Formation energy and volume per atom for a set of crystals that contain antimony

The following values of formation energy and volume per atom were calculated for 10 crystals that contain antimony with PBEsol, using VASP. The mean atomic mass is not a calculated result but follows from the formula.

| crystal | formation energy (eV/atom) | volume per atom (Å³) | mean atomic mass (u) |
|---|---|---|---|
| Bi2Sb (C2/m) | 0.0084 | 32.94 | 180 |
| InAlSb2 (Pmc2_1) | -0.0782 | 31.78 | 96 |
| CdAuSb (half-Heusler) | -0.1135 | 23.47 | 144 |
| AlIn2Sb2P (Cm) | -0.1409 | 29.38 | 89 |
| Al2In4Sb3P3 (Cm) | -0.1430 | 27.87 | 81 |
| AlIn5Sb2As4 (C222) | -0.1661 | 29.26 | 95 |
| NbSbAs2I2 (Imm2) | -0.1975 | 30.03 | 103 |
| Pd3Sn2Sb2 (Cm) | -0.4552 | 20.56 | 114 |
| Zr10AlGaSb6 (P-31m) | -0.8233 | 20.58 | 97 |
| Li2SbAsO6 (R-3) | -1.7268 | 10.60 | 31 |

The volume per atom is mostly larger where the formation energy is higher, though not in every case. The tendency does not hold for CdAuSb and NbSbAs2I2. Although CdAuSb has the higher formation energy, -0.1135 eV/atom compared with -0.1975 eV/atom, its volume per atom of 23.47 Å³ is smaller than the 30.03 Å³ of NbSbAs2I2. The formation energy ranges from -1.7268 eV/atom for Li2SbAsO6 to 0.0084 eV/atom for Bi2Sb. These calculations do not establish whether all of the crystals can be made. Some of them exist only on paper.